The table below gives the minimum optical phonon frequency and elastic constant C44 of 9 crystals that contain copper, calculated with PBEsol in the unnamed code.

| crystal | structure | min. optical phonon at Γ (cm⁻¹) | C44 (GPa) |
|---|---|---|---|
| Ti2CuW | P4/mmm | 143.6 | 66.3 |
| TiCuAgRu | P4mm | 117.9 | 70.2 |
| TiTaCu2 | P4/mmm | 117.2 | 69.8 |
| TaCuIr2 | P4/mmm | 96.0 | 157.1 |
| Cu3N | ReO3 type | 92.3 | 19.3 |
| CuAgRhIr | P3m1 | 57.5 | 51.3 |
| Al6CuW | P4/mmm | 47.9 | 16.0 |
| CuGeAsTe | R3m | 45.4 | 25.1 |
| Mg3Cu3As4 | P-43m | 37.2 | 11.1 |

The values of minimum optical phonon frequency span the interval between Mg3Cu3As4, with 37.2 cm⁻¹, and Ti2CuW, with 143.6 cm⁻¹. Where the minimum optical phonon frequency is higher, the elastic constant C44 is generally higher too.

The tendency does not hold for Ti2CuW and TaCuIr2. Here the crystal with the higher minimum optical phonon frequency, Ti2CuW (143.6 cm⁻¹ against 96.0 cm⁻¹), has the lower elastic constant C44 (66.3 GPa against 157.1 GPa). The 3 crystals that contain titanium have a mean minimum optical phonon frequency of 126.2 cm⁻¹, against 62.7 cm⁻¹ for the rest.